Here are 10 crystals that contain copper with their band gaps. None of these numbers were measured. They come from WC calculations run in Quantum ESPRESSO. Before these calculations, the structures had been relaxed with HSE06. The mean atomic mass is simply worked out from the chemical formula, not from the calculations.

| crystal | band gap (eV) | mean atomic mass (u) |
|---|---|---|
| MgCuAgSiS4 (I-4) | 1.369 | 44.0 |
| ScCuS2 (I-42d) | 1.132 | 43.2 |
| AlCuTe2 (I-42d) | 1.071 | 86.4 |
| GaCuS2 (I-42d) | 0.717 | 49.3 |
| CuAgHgSiS4 (I-4) | 0.326 | 66.0 |
| ZnCuAgSnS4 (I-4) | 0.193 | 60.5 |
| Cu2ZnSnS4 (I-4) | 0.150 | 54.9 |
| CuAgHgSiTe4 (I-4) | 0.000 | 113.8 |
| CuInS2 (I-42d) | 0.000 | 60.6 |
| Cu2HgSiTe4 (I-42m) | 0.000 | 108.3 |

The mean atomic mass and the band gap tend to move in opposite directions. Where the mean atomic mass is higher, the band gap is usually smaller. AlCuTe2 and Cu2ZnSnS4 go against the trend. The mean atomic mass is 86.4 u for AlCuTe2 and 54.9 u for Cu2ZnSnS4. But the band gap is 1.071 eV for AlCuTe2 and 0.150 eV for Cu2ZnSnS4, so it is larger for AlCuTe2. Group the crystals by whether they contain mercury. The 3 that do have a mean band gap of 0.109 eV. The others have 0.662 eV.